Band gap and electron affinity computed for films with (11-20) faces

Here are 11 films with (11-20) faces. For each I give the band gap and electron affinity as I calculated them at the revPBE level with SIESTA 5.4.2. I should mention that the geometries were relaxed beforehand with PBE.

```
crystal            crystal structure             film  band gap (eV)  electron affinity (eV)
ScAlMgO4(11-20)                  R3m            8.2 Å            3.8                   1.553
LaLuO3(11-20)                   P3m1            5.6 Å            3.1                   0.561
CsRbI2(11-20)                   R-3m           13.5 Å            3.7                   0.955
B2PN(11-20)                      R3m            8.7 Å            0.3                   4.449
Sc2SeC(11-20)                   R-3m            3.5 Å            1.6                   2.409
SiGe3(11-20)                    P3m1  6.0 Å, H-capped            2.1                   2.869
Si2GeC(11-20)                    R3m            3.5 Å            0.6                   4.057
Al3GaPN3(11-20)                 P3m1            6.6 Å            1.3                   3.508
AlGa2Sb2As(11-20)               P3m1            8.6 Å            0.9                   3.637
CaAl2SiPb(11-20)                P3m1            4.3 Å            0.7                   3.135
BaCaGa4P4(11-20)               P-3m1            7.9 Å            0.2                   2.693
```

There is a loose tendency for crystals with a larger electron affinity to have a smaller band gap. Compare AlGa2Sb2As(11-20) with BaCaGa4P4(11-20). The electron affinity of AlGa2Sb2As(11-20) is 3.637 eV, that of BaCaGa4P4(11-20) 2.693 eV, but the band gap of AlGa2Sb2As(11-20), 0.9 eV, is larger than that of BaCaGa4P4(11-20), 0.2 eV. The 3 crystals that contain phosphorus have a mean electron affinity of 3.550 eV. For the others it is 2.397 eV.